**Exercise: change in volume per atom, distance to the site's neighbours and maximum gap near the Fermi level across point defects in crystals that contain aluminium**

Consider 11 point defects in crystals that contain aluminium. For each of them, change in volume per atom, distance to the site's neighbours and maximum gap near the Fermi level were calculated with PBEsol, using GPAW, and the results are collected in the table.

| crystal | crystal structure | defect | change in volume (%) | mean distance to neighbours (Å) | max. gap near the Fermi level (eV) |
|---|---|---|---|---|---|
| Al5InSb6 | C222 | Hg-doped, cell of 24 atoms | 0.92 | 2.771 | 0.8 |
| Al3Ga2SbAs4 | R3m | Mg-doped, cell of 30 atoms | 0.79 | 2.609 | 0.3 |
| AlP | wurtzite | 12.5% Sn | 3.05 | 2.553 | 1.1 |
| GaAlAs2 | Cm | 11.1% Ge | 0.63 | 2.495 | 0.4 |
| Al2BP3 | P3m1 | Cd-doped, cell of 24 atoms | 0.73 | 2.451 | 0.4 |
| Ga3AlAs4 | Amm2 | 6.25% Ge | 0.14 | 2.448 | 0.5 |
| AlAs | wurtzite | Ge-doped, cell of 48 atoms | 0.23 | 2.444 | 1.5 |
| AlGaS3 | R-3 | 12.5% Si | -0.15 | 2.406 | 1.3 |
| ScAlO3 | R3c | 12.5% Pb | 5.74 | 2.262 | 2.1 |
| Al2O3 | C2/m | 5.56% F | 1.45 | 1.944 | 3.1 |
| K2AlF5 | P4/mmm | Si-doped, cell of 32 atoms | 5.32 | 1.723 | 6.1 |

Next, set distance to the site's neighbours against maximum gap near the Fermi level. On the whole, the crystals with a larger distance to the site's neighbours are those with a smaller maximum gap near the Fermi level. Hg-doped Al5InSb6 runs against this trend. Its distance to the site's neighbours is larger than that of GaAlAs2 with 11.1% Ge (2.771 Å against 2.495 Å), yet its maximum gap near the Fermi level is larger (0.8 eV against 0.4 eV). Of all entries, Hg-doped Al5InSb6 shows the largest distance to the site's neighbours (2.771 Å), while Si-doped K2AlF5 shows the smallest (1.723 Å).